Calculated band gap, lattice parameter a and density of crystals of space group R-3 that contain tin

Using Quantum ESPRESSO 7.5 at the PBE level, we obtained the band gap, lattice parameter a and density of 17 crystals of space group R-3 that contain tin, as listed below. It is common for band gaps from PBE to come out smaller than measured ones.

```
crystal    band gap (eV)   a (Å)  density (g/cm³)
CoCu5Sn6           0.000  7.1309             8.00
NiCu5Sn6           0.000  7.1587             7.97
FeCu5Sn6           0.000  7.1850             7.87
Cu5AgSn6           0.000  7.3250             7.86
La2SnPbO6          2.563  6.2215             7.02
CdSnO3             0.977  5.5457             6.86
TiSn3O8            1.788  7.1781             6.65
ZnSnO3             1.312  5.3753             6.47
La2TiSnO6          1.405  6.0726             6.04
SnPbB2O6           3.142  5.0143             5.90
MoSnH2O6           1.660  4.6917             5.70
MgSnO3             2.595  5.3298             5.42
Ti3SnO8            1.621  7.0615             5.30
BaSnB2O6           3.569  5.0623             4.68
SrSnB2O6           3.612  4.9841             4.39
MgSnB2O6           3.600  4.7572             4.37
CaSnB2O6           3.700  4.9048             4.05
```

Crystals with a larger band gap tend to have a lower density. For La2SnPbO6 and La2TiSnO6, the trend does not hold: the band gap is 2.563 eV for La2SnPbO6 and 1.405 eV for La2TiSnO6, whereas the density is 7.02 g/cm³ and 6.04 g/cm³, respectively, so the density of La2SnPbO6 is higher. Nor does the tendency hold for SnPbB2O6 and Ti3SnO8. Here the band gap of SnPbB2O6, 3.142 eV, is larger than the 1.621 eV of Ti3SnO8, but the corresponding density values are 5.90 g/cm³ and 5.30 g/cm³, so the density of SnPbB2O6 is higher. A mean band gap of 0.000 eV is found for the 4 crystals that contain copper, and one of 2.426 eV for all others. Moving down the group in the series MgSnB2O6 3.600 eV, CaSnB2O6 3.700 eV, SrSnB2O6 3.612 eV, BaSnB2O6 3.569 eV, the band gap does not change monotonically. Although their band gaps are almost equal, 2.563 eV for La2SnPbO6 and 2.595 eV for MgSnO3, the densities differ markedly: 7.02 g/cm³ against 5.42 g/cm³.